The following table covers 15 crystals that contain silver. Their minimum direct gap and formation energy are not measured values but results of PBE calculations that I carried out with Quantum ESPRESSO.

```
crystal            minimum direct gap (eV)  formation energy (eV/atom)
V4Ag2O11 (C2/m)                      0.883                     −1.9256
Li4AgBr5 (I4/mmm)                    3.328                     −1.3653
V4AgBiO12 (P-1)                      1.527                     −2.0316
AlGaAg2O4 (P-6m2)                    1.899                     −1.5684
KIn2AgS4 (I-4)                       1.034                     −0.6416
HfAg4S4 (I-42m)                      1.552                     −0.5306
Li2AgF3 (C2/m)                       2.221                     −2.2346
NaAgN2O4 (Cm)                        1.885                     −0.5149
KAgN2O4 (Cm)                         2.175                     −0.5529
Rb4AgCl5 (Immm)                      2.787                     −1.6529
NaAgCl2 (R-3m)                       2.567                     −1.1423
Ag2BrCl (P4/nmm)                     2.134                     −0.4187
HfAg2WO6 (C2)                        1.404                     −1.8888
CrAg6SiO8 (R3)                       1.071                     −0.9910
Li7AgO4 (P-43m)                      2.527                     −1.5145
```

No clear trend links the formation energies in the table to the minimum direct gaps. The mean minimum direct gap is 2.692 eV for the 3 crystals that contain lithium and 1.743 eV for the others.